I calculated the maximum shift of a host atom and defect formation energy of 9 point defects in crystals that contain rhodium with SevenNet-0 in SevenNet 0.13.0 and list the results in the table below.

| crystal | crystal structure | defect | max. shift of a host atom (Å) | defect formation energy (eV) |
|---|---|---|---|---|
| RhRu | R-3m | Rh vacancy, cell of 31 atoms | 0.064 | 1.8 |
| Al2Rh | P4/mmm | Al vacancy, cell of 23 atoms | 0.286 | 1.4 |
| RhRu3 | P-6m2 | Rh-on-Ru antisite (next to 12 Ru), cell of 36 atoms | 0.065 | −0.4 |
| CuRh2S4 | spinel | S vacancy, cell of 27 atoms | 0.535 | 0.8 |
| RhO2 | P4_2/mnm | O interstitial, cell of 25 atoms | 0.677 | 1.9 |
| Rh2O3 | R-3c | O interstitial, cell of 41 atoms | 0.685 | 3.1 |
| RhIrO4 | Cmmm | N interstitial, cell of 25 atoms | 0.969 | 3.5 |
| NaRhO2 | R-3m | Na vacancy, cell of 27 atoms | 0.067 | 1.9 |
| Rh3Si2 | P-3m1 | He interstitial, −1% biaxial strain in the (0001) plane, cell of 31 atoms | 0.061 | 0.5 |

In general, the defect formation energy is higher where the maximum shift of a host atom is larger, although the trend is not strict. Compare the S vacancy in CuRh2S4 and the Rh vacancy in RhRu. The maximum shift of a host atom of the S vacancy in CuRh2S4 is larger (0.535 Å against 0.064 Å), but its defect formation energy is lower (0.8 eV against 1.8 eV), contrary to the tendency. In terms of defect formation energy, the N interstitial in RhIrO4 (3.5 eV) and the Rh-on-Ru antisite in RhRu3 (−0.4 eV) mark the two ends of the set. Defect energies are given for neutral defects, with atoms exchanged with the pure elements.